For 9 crystals that contain oxygen, the longitudinal speed of sound, Young's modulus and elastic constant C13 were calculated with MACE-MPA-0 using MACE 0.3.16, and the results are given below.

| crystal | structure | longitudinal speed of sound (km/s) | Young's modulus (GPa) | C13 (GPa) |
|---|---|---|---|---|
| LiPO2 | R-3m | 6.0 | 63.0 | 74.16 |
| Mn2CdSnO6 | R3 | 6.0 | 128.1 | 104.73 |
| La4Zr2SiO12 | R-3 | 6.2 | 176.1 | 109.41 |
| Ba4Zr3SnO12 | P4/mmm | 6.4 | 210.6 | 80.17 |
| K2Si2O5 | I4_1/a | 6.6 | 69.7 | 50.01 |
| YScO3 | R-3 | 7.3 | 180.4 | 90.89 |
| Be3CdO4 | I-42m | 7.6 | 200.9 | 131.45 |
| ZnSiO3 | R32 | 7.8 | 206.9 | 102.76 |
| Al2O3 | R-3c | 10.5 | 357.5 | 112.41 |

The longitudinal speed of sound and the Young's modulus largely increase together: the higher the Young's modulus, the higher the longitudinal speed of sound in most cases. An exception to this tendency is La4Zr2SiO12: its Young's modulus is higher than that of K2Si2O5 (176.1 GPa against 69.7 GPa), yet its longitudinal speed of sound is lower (6.2 km/s against 6.6 km/s).